**Zinc-doped crystals that contain nickel compared by distance to the site's neighbours, density of states near the Fermi level and maximum atomic spin moment**

Listed below are 7 zinc-doped crystals that contain nickel, each with its distance to the site's neighbours, density of states near the Fermi level and maximum atomic spin moment, all calculated with r2SCAN as implemented in the unnamed plane-wave code.

| crystal | crystal structure | defect | mean distance to neighbours (Å) | DOS within 0.4 eV of the Fermi level (states/eV per atom) | max. spin moment of an atom (μB) |
|---|---|---|---|---|---|
| Ni | fcc | Zn-doped, cell of 27 atoms | 2.475 | 1.155 | 0.773 |
| AlNi7 | Fm-3m | Zn-doped, cell of 32 atoms | 2.481 | 0.982 | 0.802 |
| Sc5Co4Ni | P4/mmm | Zn-doped, cell of 40 atoms | 2.810 | 0.440 | 1.312 |
| FeCoNi | P3m1 | Zn-doped, cell of 27 atoms | 2.519 | 0.911 | 2.898 |
| FeNi3 | Cu3Au type | Zn-doped, cell of 32 atoms | 2.508 | 0.564 | 3.203 |
| MnFeNi6 | Fm-3m | Zn-doped, cell of 32 atoms | 2.530 | 0.531 | 3.526 |
| MnNi | CsCl type | Zn-doped, cell of 32 atoms | 2.559 | 0.459 | 3.862 |

The distance to the site's neighbours and the density of states near the Fermi level move in opposite directions in most cases, though not in every pair of crystals. One departure concerns Zn-doped FeCoNi and Zn-doped FeNi3. With a distance to the site's neighbours of 2.519 Å, Zn-doped FeCoNi exceeds Zn-doped FeNi3 (2.508 Å), while its density of states near the Fermi level, at 0.911 states/eV per atom, is higher than that of Zn-doped FeNi3, at 0.564 states/eV per atom. At the extremes of the table are Zn-doped Sc5Co4Ni, whose distance to the site's neighbours of 2.810 Å is the largest distance to the site's neighbours listed, and Zn-doped Ni, whose distance to the site's neighbours of 2.475 Å is the smallest distance to the site's neighbours. A similar distance to the site's neighbours does not guarantee a similar density of states near the Fermi level: Zn-doped FeCoNi and Zn-doped FeNi3, at 2.519 Å and 2.508 Å, have a density of states near the Fermi level of 0.911 states/eV per atom and 0.564 states/eV per atom respectively.